# Maximum atomic spin moment, maximum gap near the Fermi level and change in volume per atom of point defects in crystals that contain zirconium

For 8 point defects in crystals that contain zirconium, I calculated maximum atomic spin moment, maximum gap near the Fermi level and change in volume per atom with PBEsol in VASP, and the table collects them.

```
crystal    crystal structure                      defect  max. spin moment of an atom (μB)  max. gap near the Fermi level (eV)  change in volume (%)
ZrTiO4                 I-4m2  Bi-doped, cell of 30 atoms                              0.18                                 1.2                  4.50
ZrTiPb2O6               Pmm2                     16.7% F                              0.76                                 2.4                  1.94
Li8ZrO6                  R-3                     8.33% N                              0.50                                 3.4                  1.44
ZrO2                P4_2/nmc                    6.25% Ag                              0.29                                 2.8                  0.86
MgZrTiO5                Amm2                        5% N                              0.47                                 1.9                  0.69
Li2ZrTeO6                 R3  Nb-doped, cell of 40 atoms                              0.13                                 2.9                  0.51
La2Zr2O7               Fd-3m  Ga-doped, cell of 44 atoms                              0.14                                 3.8                 -1.11
ZrHfSi2O8              I-4m2   B-doped, cell of 36 atoms                              0.17                                 4.5                 -1.58
```

- The largest change in volume per atom in the table belongs to Bi-doped ZrTiO4 at 4.50 %, and the smallest to B-doped ZrHfSi2O8 at -1.58 %.
- There is a tendency for change in volume per atom and maximum gap near the Fermi level to move in opposite directions: where the change in volume per atom is larger, the maximum gap near the Fermi level is usually smaller.
- Compare Li8ZrO6 with 8.33% N with MgZrTiO5 with 5% N: Li8ZrO6 with 8.33% N has the larger change in volume per atom, 1.44 % against 0.69 %, while its maximum gap near the Fermi level of 3.4 eV is larger than the 1.9 eV of MgZrTiO5 with 5% N.
- Mean change in volume per atom: 2.38 % for the 3 crystals that contain titanium, 0.02 % for all the others.